**Formation energy and minimum direct gap of crystals of space group R3m**

The table gives the formation energy and minimum direct gap calculated for 10 crystals of space group R3m. The calculations were performed with CP2K 2026.2 at the LDA level. The mean atomic mass is included for reference and is derived from the chemical formula rather than from the calculations.

| crystal | formation energy (eV/atom) | mean atomic mass (u) | minimum direct gap (eV) |
|---|---|---|---|
| HgPb3Se4 | -0.2216 | 142.26 | 0.7 |
| SnPbTeS | -0.4062 | 121.39 | 0.2 |
| ZnPbTeSe | -0.2963 | 119.79 | 1.2 |
| Zn4PbTe4Se | -0.3591 | 105.81 | 0.6 |
| AlInSbP | -0.2405 | 73.63 | 0.2 |
| Zn3CdSe3S | -0.6845 | 72.19 | 1.1 |
| Y3InSe3S3 | -1.6673 | 71.46 | 1.7 |
| MgGaInO4 | -2.2226 | 38.98 | 2.2 |
| Al2In2BN5 | -0.7225 | 36.44 | 0.9 |
| ScBN2 | -1.0596 | 20.95 | 2.5 |

- Crystals with a higher mean atomic mass tend to have a higher formation energy as well.
- A deviation is observed for SnPbTeS compared with AlInSbP. Its mean atomic mass is higher (121.39 u against 73.63 u), but its formation energy (-0.4062 eV/atom) is lower than that of AlInSbP (-0.2405 eV/atom).
- Although Zn3CdSe3S and Y3InSe3S3 have nearly equal values of the mean atomic mass, 72.19 u and 71.46 u, the formation energy is -0.6845 eV/atom for Zn3CdSe3S and -1.6673 eV/atom for Y3InSe3S3.
- Among the crystals considered, HgPb3Se4 has the highest formation energy, at -0.2216 eV/atom, while the lowest formation energy, -2.2226 eV/atom, is obtained for MgGaInO4.